Summary of volume per atom, maximum zone-centre phonon frequency without LO shift, transverse speed of sound and shear modulus in crystals of four elements

Here we give calculated volume per atom, maximum zone-centre phonon frequency without LO shift, transverse speed of sound and shear modulus for 8 crystals of four elements. All values come from PET-OMat-S runs in UPET.

| crystal | volume per atom (Å³) | max. phonon at Γ, no LO shift (cm⁻¹) | transverse speed of sound (km/s) | shear modulus (GPa) |
|---|---|---|---|---|
| Cd5HgTe5S (Cm) | 34.574 | 227.4 | 1.5 | 13.1 |
| ZnCdHgSe3 (P3m1) | 28.040 | 202.8 | 1.7 | 17.7 |
| Al4GaAsP4 (Cm) | 21.382 | 427.9 | 3.9 | 45.5 |
| MgTi4CoO8 (F-43m) | 11.099 | 605.0 | 3.7 | 60.1 |
| CoNiPdPt (P4mm) | 13.299 | 229.4 | 2.5 | 83.5 |
| TiNbCr2O8 (Cmmm) | 10.918 | 754.7 | 4.5 | 93.6 |
| Y6ScInN8 (C2/m) | 14.111 | 557.2 | 4.2 | 105.8 |
| NbW2CN2 (P-6m2) | 10.677 | 640.9 | 4.1 | 222.8 |

As the volume per atom rises, the shear modulus mostly drops, though not in every case. Y6ScInN8 runs against this trend: its volume per atom is larger than that of MgTi4CoO8 (14.111 Å³ against 11.099 Å³), yet its shear modulus, at 105.8 GPa, is higher than the 60.1 GPa of MgTi4CoO8. The highest shear modulus in the table belongs to NbW2CN2 (222.8 GPa), the lowest to Cd5HgTe5S (13.1 GPa).